This brief covers 9 crystals of space group Pmmn. The maximum zone-centre phonon frequency without LO shift and Poisson's ratio in the table come from my PET-OMAD-S calculations in UPET.

| crystal | max. phonon at Γ, no LO shift (cm⁻¹) | Poisson's ratio |
|---|---|---|
| Ag2PdSn | 180 | 0.3751 |
| AlNi | 382 | 0.3217 |
| CuIr | 226 | 0.3156 |
| MgCdO2 | 495 | 0.2921 |
| HfTiN2 | 580 | 0.2571 |
| ScInN2 | 564 | 0.2501 |
| ZrHfN2 | 639 | 0.2375 |
| ZrTiC2 | 680 | 0.2211 |
| YScN2 | 588 | 0.1939 |

The Poisson's ratio and the maximum zone-centre phonon frequency without LO shift tend to move in opposite directions in this table. AlNi and CuIr do not fit the tendency. With 0.3217 against 0.3156, AlNi has the higher Poisson's ratio, while its maximum zone-centre phonon frequency without LO shift of 382 cm⁻¹ is higher than the 226 cm⁻¹ of CuIr. The 4 crystals that contain nitrogen have a mean maximum zone-centre phonon frequency without LO shift of 593 cm⁻¹. The others average 393 cm⁻¹. The maximum zone-centre phonon frequency without LO shift is highest for ZrTiC2 and lowest for Ag2PdSn, at 680 cm⁻¹ and 180 cm⁻¹ respectively.